## Screening of crystals of space group R3m: elastic constant C33, elastic constant C13, elastic constant C12 and shear modulus

Calculations with MACE-MPA-0 in MACE provided the elastic constant C33, elastic constant C13, elastic constant C12 and shear modulus of 10 crystals of space group R3m, which are presented in the following table.

\begin{tabular}{lrrrr}
\hline
crystal & C33 (GPa) & C13 (GPa) & C12 (GPa) & shear modulus (GPa) \\
\hline
Ti2TaNbCo8 & 323.9 & 154.7 & 161.47 & 72.5 \\
Ni2Pd2Pt3 & 317.7 & 144.9 & 159.13 & 64.3 \\
TiAl2Co & 223.5 & 80.9 & 101.19 & 18.5 \\
Sc3In2N5 & 182.8 & 81.5 & 98.51 & 41.2 \\
Zn4CdSeS4 & 119.4 & 36.0 & 46.40 & 25.8 \\
Cu4SnAs10 & 88.7 & 33.2 & 32.23 & 16.0 \\
AlGaBiSb & 87.7 & 31.2 & 34.10 & 21.9 \\
Mg3Cd2Te2Se3 & 68.4 & 25.7 & 30.67 & 14.0 \\
SnPb4Te2Se3 & 56.2 & 32.5 & 24.31 & 20.9 \\
LiGaTe2 & 49.3 & 15.6 & 22.39 & 10.2 \\
\hline
\end{tabular}

The data suggest a general tendency: where the shear modulus is higher, the elastic constant C13 is usually higher too. An exception is AlGaBiSb. Its shear modulus (21.9 GPa) is higher than that of TiAl2Co (18.5 GPa), yet its elastic constant C13, 31.2 GPa, is lower than the 80.9 GPa of TiAl2Co. Ti2TaNbCo8 shows the highest shear modulus in the set, 72.5 GPa, while the lowest shear modulus, 10.2 GPa, is found for LiGaTe2. The 3 crystals that contain tellurium have a mean shear modulus of 15.0 GPa, compared with 37.2 GPa for the remaining ones.